Crystals of space group Cmmm: volume per atom, Debye temperature and shear modulus

Each row gives the calculated volume per atom, Debye temperature and shear modulus of one of 8 crystals of space group Cmmm (PET-OMat-S, UPET 0.3.1).

| crystal | volume per atom (Å³) | elastic Debye temperature (K) | shear modulus (GPa) |
|---|---|---|---|
| TaNb2Ru9 | 14.821 | 421.5 | 115.5 |
| Al6Co2NiRu3 | 12.742 | 533.1 | 98.5 |
| GdCoNi4 | 13.707 | 374.3 | 66.2 |
| LaCu2Pt3 | 17.683 | 258.5 | 54.2 |
| RuSiS4 | 17.394 | 448.4 | 50.1 |
| CaAg2Pt3 | 19.696 | 236.9 | 43.6 |
| CuAg2Rh | 15.379 | 271.6 | 42.0 |
| Ge3SnSe4 | 23.975 | 267.0 | 30.5 |

The volume per atom ranges from 12.742 Å³ for Al6Co2NiRu3 to 23.975 Å³ for Ge3SnSe4. Broadly, volume per atom and Debye temperature run opposite, so a larger volume per atom usually means a lower Debye temperature. The trend fails for RuSiS4 against GdCoNi4. With the larger volume per atom (17.394 Å³ against 13.707 Å³), RuSiS4 has the higher Debye temperature (448.4 K against 374.3 K).